The values in this table were calculated, not taken from elsewhere: volume per atom and density for 10 crystals of space group P4/mmm, from PBEsol runs in VASP 6.6.1. Unlike the other columns, the mean atomic mass came from the formula alone.

<table>
<tr><th>crystal</th><th>mean atomic mass (u)</th><th>volume per atom (Å³)</th><th>density (g/cm³)</th></tr>
<tr><td>ZnAg2Pt</td><td>119.1</td><td>15.508</td><td>12.747</td></tr>
<tr><td>Al2PtIr</td><td>110.3</td><td>13.901</td><td>13.177</td></tr>
<tr><td>Fe3Pt</td><td>90.7</td><td>12.366</td><td>12.173</td></tr>
<tr><td>KLaZr2Se6</td><td>83.4</td><td>27.587</td><td>5.022</td></tr>
<tr><td>Al5RuW2</td><td>75.5</td><td>14.716</td><td>8.515</td></tr>
<tr><td>HfNb2N3</td><td>67.7</td><td>10.776</td><td>10.435</td></tr>
<tr><td>Ba2NbPbO6</td><td>67.1</td><td>15.300</td><td>7.280</td></tr>
<tr><td>LaTiSO2</td><td>50.2</td><td>14.768</td><td>5.641</td></tr>
<tr><td>MnAl2</td><td>36.3</td><td>15.587</td><td>3.867</td></tr>
<tr><td>NaP</td><td>27.0</td><td>17.075</td><td>2.624</td></tr>
</table>

Crystals with a larger volume per atom mostly had a lower density. This did not hold for ZnAg2Pt compared with Al5RuW2. With a larger volume per atom of 15.508 Å³ against 14.716 Å³, ZnAg2Pt still had a higher density, 12.747 g/cm³ against 8.515 g/cm³.

Although the volume per atom was larger for ZnAg2Pt, its density was higher than that of Al5RuW2. The mean atomic mass explained this: 119.1 u for ZnAg2Pt compared with 75.5 u for Al5RuW2. Since density is that mass over the volume per atom, the heavier atoms outweighed the extra volume. Al2PtIr and HfNb2N3 broke the trend as well: Al2PtIr had the larger volume per atom (13.901 Å³ against 10.776 Å³), yet its density was higher than that of HfNb2N3 (13.177 g/cm³ against 10.435 g/cm³). The higher density of Al2PtIr despite its larger volume per atom came down to atomic mass. Its atoms averaged 110.3 u, while those of HfNb2N3 averaged 67.7 u, and density is mean atomic mass divided by volume per atom. In terms of volume per atom, KLaZr2Se6 was at the top with 27.587 Å³ and HfNb2N3 at the bottom with 10.776 Å³. A close pair in volume per atom was ZnAg2Pt and Ba2NbPbO6, at 15.508 Å³ and 15.300 Å³. Their density was not close at all: 12.747 g/cm³ and 7.280 g/cm³.